# Computed values for point defects in crystals that contain carbon: substitution energy, distance to the site's neighbours and change in volume per atom

With PET-OMat-S in UPET 0.3.1, the substitution energy, distance to the site's neighbours and change in volume per atom were calculated for 16 point defects in crystals that contain carbon. The results are listed in the table.

| crystal | crystal structure | defect | substitution energy (eV) | mean distance to neighbours (Å) | change in volume (%) |
|---|---|---|---|---|---|
| Ca2Si3C | R32 | Cl-doped, cell of 24 atoms | -1.88 | 2.611 | 11.21 |
| NaLiC2 | Imm2 | Ca-doped, cell of 32 atoms | -0.48 | 2.489 | 3.19 |
| Al6C3N2 | R-3m | P-doped, cell of 44 atoms | 0.75 | 2.209 | 2.95 |
| TaNbSi2C4 | P3m1 | In-doped, cell of 32 atoms | 1.75 | 2.210 | 2.84 |
| NbMoCN | P6_3mc | P-doped, cell of 32 atoms | 0.79 | 2.349 | 2.54 |
| HfTiSiC | Pmc2_1 | P-doped, cell of 32 atoms | -1.39 | 2.314 | 2.22 |
| Ti4C3N | Pm-3m | Zr-doped, cell of 32 atoms | 0.40 | 2.225 | 1.85 |
| TaNbC2 | P-6m2 | Zr-doped, cell of 32 atoms | -0.54 | 2.224 | 0.76 |
| Ta2Nb4C3 | Cm | Sn-doped, cell of 27 atoms | 2.93 | 2.447 | 0.68 |
| Si3GeC2 | Pm | As-doped, cell of 24 atoms | 0.04 | 2.320 | 0.31 |
| Si2Ge3C | P3m1 | Al-doped, cell of 24 atoms | 0.41 | 2.399 | 0.31 |
| TiSiC2 | R3m | Al-doped, −1% biaxial strain in the (0001) plane, cell of 64 atoms | 0.96 | 2.034 | 0.09 |
| Nb2AlC | R-3m | N-doped, cell of 28 atoms | -0.73 | 2.178 | -0.24 |
| Si4SnC5 | Cm | N-doped, cell of 30 atoms | -1.02 | 1.901 | -0.84 |
| HfNb3C4 | R-3m | Cr-doped, cell of 32 atoms | 1.86 | 2.192 | -1.14 |
| HfTa2C3 | P-3m1 | Mn-doped, cell of 24 atoms | 2.40 | 2.202 | -1.48 |

A tendency is seen between change in volume per atom and distance to the site's neighbours. Where the change in volume per atom is larger, the distance to the site's neighbours is mostly larger too. Against this tendency, the distance to the site's neighbours of P-doped Al6C3N2 (2.209 Å) is smaller than that of Al-doped Si2Ge3C (2.399 Å), although P-doped Al6C3N2 has a larger change in volume per atom (2.95 % against 0.31 %). Of all entries, the distance to the site's neighbours of Cl-doped Ca2Si3C is largest (2.611 Å). That of N-doped Si4SnC5 is smallest (1.901 Å).

Neutral defects are considered. The energies are for atoms exchanged with the pure elements.